Crystals that contain sulfur: volume per atom and density

The table below gives the volume per atom and density of 7 crystals that contain sulfur, as calculated with PBEsol in CP2K 2026.2. The mean atomic mass is not a result of the calculations. It follows directly from the chemical formula.

| crystal | structure | mean atomic mass (u) | volume per atom (Å³) | density (g/cm³) |
|---|---|---|---|---|
| VS | WC type | 42 | 12.87 | 5.35 |
| IrCS4 | P2_1/c | 55 | 17.66 | 5.21 |
| Au2GeS3 | Fdd2 | 94 | 21.54 | 7.23 |
| NbInS4 | Cmmm | 56 | 22.10 | 4.21 |
| BaPdS3 | P6_3/mmc | 68 | 22.76 | 4.96 |
| SnS | rock salt | 75 | 24.70 | 5.07 |
| Cd3Te2S | P3m1 | 104 | 31.71 | 5.45 |

A tendency is apparent: the mean atomic mass is mostly higher in those crystals where the volume per atom is larger. An exception is found in BaPdS3 and Au2GeS3. The volume per atom of BaPdS3 is larger (22.76 Å³ against 21.54 Å³), but its mean atomic mass, at 68 u, is lower than that of Au2GeS3, at 94 u. Of the crystals in the table, Cd3Te2S has the largest volume per atom, at 31.71 Å³, and VS the smallest, at 12.87 Å³.